For 7 films with (311) faces, work function and surface energy were calculated with PBEsol, using Quantum ESPRESSO 7.5. The table gives the results.

```
crystal    crystal structure   film  work function (eV)  surface energy (J/m²)
Nb(311)                  bcc  4.5 Å               3.788                    2.7
Mo(311)                  bcc  5.7 Å               4.049                    3.5
Sr(311)                  bcc  5.1 Å               2.491                    0.4
Rh(311)                  fcc  3.4 Å               4.821                    2.8
Au(311)                  fcc  3.7 Å               5.276                    1.3
SrB6(311)              Pm-3m  3.8 Å               3.836                    2.3
Cu(311)                  fcc  9.7 Å               4.629                    1.9
```

The surface energy ranges from 0.4 J/m² for Sr(311) to 3.5 J/m² for Mo(311). Sorting by work function does not bring out any clear order in surface energy.